### Lattice parameter c, maximum zone-centre phonon frequency without LO shift, minimum optical phonon frequency and Fermi velocity of crystals of the CdI2 type that contain nickel

For 7 crystals of the CdI2 type that contain nickel, we calculated the lattice parameter c, maximum zone-centre phonon frequency without LO shift, minimum optical phonon frequency and Fermi velocity with PBEsol, using VASP. The results are collected in the table below.

| crystal | c (Å) | max. phonon at Γ, no LO shift (cm⁻¹) | min. optical phonon at Γ (cm⁻¹) | mean Fermi velocity (×10⁵ m/s) |
|---|---|---|---|---|
| In2Ni | 6.367 | 210.7 | 64 | 6.05 |
| Ni2Pd | 6.158 | 273.4 | 99 | 2.54 |
| Ni2Rh | 6.132 | 282.4 | 116 | 2.75 |
| FeNi2 | 6.061 | 298.5 | 125 | 3.44 |
| CoNi2 | 6.006 | 281.8 | 125 | 3.09 |
| Co2Ni | 6.005 | 286.1 | 128 | 3.35 |
| Al2Ni | 6.047 | 361.0 | 171 | 6.35 |

- The largest lattice parameter c belongs to In2Ni, at 6.367 Å. The smallest belongs to Co2Ni, at 6.005 Å.
- As a rule, the minimum optical phonon frequency tends to be lower where the lattice parameter c is larger.
- Against the tendency, the minimum optical phonon frequency of Al2Ni is higher than that of CoNi2 (171 cm⁻¹ against 125 cm⁻¹), even though Al2Ni has the larger lattice parameter c (6.047 Å against 6.006 Å).
- The lattice parameter c barely separates FeNi2 and Al2Ni, at 6.061 Å and 6.047 Å. The minimum optical phonon frequency does: 125 cm⁻¹ against 171 cm⁻¹.